This section reports the density of states near the Fermi level, lattice parameter c and density of 10 crystals of the WC type. The values were computed at the LDA level using VASP.

```
crystal,DOS within 0.2 eV of the Fermi level (states/eV per atom),c (Å),density (g/cm³)
CoAg,1.339,4.392,10.4
NbAs,0.207,3.452,8.2
NbN,0.123,2.841,8.5
NbP,0.259,3.321,6.6
TiC,0.166,2.666,4.8
YSc,1.903,5.220,4.3
MgTi,0.954,5.145,3.4
SiC,0.284,2.547,3.8
TiCu,0.985,4.492,7.0
TaC,0.783,2.850,14.3
```

In general, the lattice parameter c rises with the density of states near the Fermi level, though not in every case. The tendency does not hold for CoAg and MgTi: CoAg has the higher density of states near the Fermi level, 1.339 states/eV per atom against 0.954 states/eV per atom, but a smaller lattice parameter c, 4.392 Å against 5.145 Å. Among the 3 entries that contain niobium, the mean density of states near the Fermi level is 0.196 states/eV per atom. Among the other entries, it is 0.916 states/eV per atom. The density of states near the Fermi level ranges from 0.123 states/eV per atom for NbN to 1.903 states/eV per atom for YSc. In the sequence NbN 0.123 states/eV per atom, NbP 0.259 states/eV per atom, NbAs 0.207 states/eV per atom, the density of states near the Fermi level does not change monotonically. LDA usually underestimates volumes slightly. As a result, it gives densities that are slightly too high.